## Mean nearest-neighbour distance and surface energy of films with (11-20) faces

For 9 films with (11-20) faces, the table gives mean nearest-neighbour distance and surface energy as calculated with PET-OMAD-S in UPET.

| crystal | crystal structure | film | mean nearest-neighbour distance (Å) | surface energy (J/m²) |
|---|---|---|---|---|
| AgAu2Sn(11-20) | P-6m2 | 6.2 Å | 2.73 | 0.77 |
| Ga2SbAs(11-20) | P3m1 | 6.2 Å | 2.48 | 0.49 |
| ZrMoN2(11-20) | P-6m2 | 8.9 Å | 2.11 | 1.77 |
| CdSiCS(11-20) | P3m1 | 5.0 Å | 2.01 | 0.79 |
| WMoN2(11-20) | P3m1 | 5.8 Å | 1.95 | 1.60 |
| ScGaN2(11-20) | P3m1 | 8.5 Å | 1.94 | 1.41 |
| SiGeC(11-20) | P3m1 | 6.7 Å | 1.90 | 1.06 |
| Si3GeSnC3(11-20) | P3m1 | 3.4 Å | 1.88 | 0.87 |
| GaBSbN(11-20) | P3m1 | 3.4 Å | 1.73 | 0.19 |

The largest mean nearest-neighbour distance in the table belongs to AgAu2Sn(11-20), 2.73 Å, the smallest to GaBSbN(11-20), 1.73 Å. Across this table, mean nearest-neighbour distance and surface energy are not clearly related.